## Table of minimum direct gaps, crystals that contain aluminium

Calculated minimum direct gaps for 6 crystals that contain aluminium follow. Method: Hartree-Fock, program: VASP. Structures were relaxed beforehand with r2SCAN. Atomic masses were taken from the formulas. They are not calculation output.

```
crystal     structure  minimum direct gap (eV)  mean atomic mass (u)
LiAlO2       P4_12_12                   15.188                 16.48
NaAlO2       P4_12_12                   13.804                 20.49
KAlO2        P4_12_12                   13.790                 24.52
Al4Cu4Se7S       Imm2                    8.820                 59.19
Al3AsP2         I-4m2                    8.280                 36.30
Al5AsP4          Imm2                    7.721                 33.37
```

As a rule, the minimum direct gap is smaller in crystals whose mean atomic mass is higher. The tendency does not hold for Al4Cu4Se7S and Al5AsP4. Despite a higher mean atomic mass (59.19 u against 33.37 u), Al4Cu4Se7S has a larger minimum direct gap, 8.820 eV against 7.721 eV.

LiAlO2 has the largest minimum direct gap, 15.188 eV. Al5AsP4 has the smallest, 7.721 eV. The 3 crystals that contain oxygen have a mean minimum direct gap of 14.261 eV. The others average 8.274 eV.